# Table of band gap, volume per atom and density for crystals of space group P2/m

Calculations with PBEsol+U, performed in VASP, provide the band gap, volume per atom and density of the 8 crystals of space group P2/m tabulated below.

| crystal | band gap (eV) | volume per atom (Å³) | density (g/cm³) |
|---|---|---|---|
| Hf3GeO8 | 2.48 | 11.66 | 8.732 |
| GeSn3O8 | 0.82 | 11.56 | 6.664 |
| SrYbMg4Sb4 | 0.61 | 28.57 | 4.910 |
| Si3GeO8 | 3.67 | 8.29 | 4.756 |
| SrEuMg4Sb4 | 0.57 | 29.40 | 4.653 |
| Ti3GeO8 | 1.93 | 10.47 | 4.548 |
| BaSrMg4Sb4 | 0.75 | 30.80 | 4.363 |
| SrCaMg4Sb4 | 0.72 | 28.80 | 4.105 |

In general, the band gap is smaller where the volume per atom is larger. The trend does not hold for all pairs. The volume per atom of BaSrMg4Sb4 is larger than that of SrYbMg4Sb4 (30.80 Å³ against 28.57 Å³), but its band gap is larger (0.75 eV against 0.61 eV). The volume per atom ranges from 8.29 Å³ for Si3GeO8 to 30.80 Å³ for BaSrMg4Sb4.

Calculations of this kind do not show whether all of these crystals can be made. Some of them exist only on paper.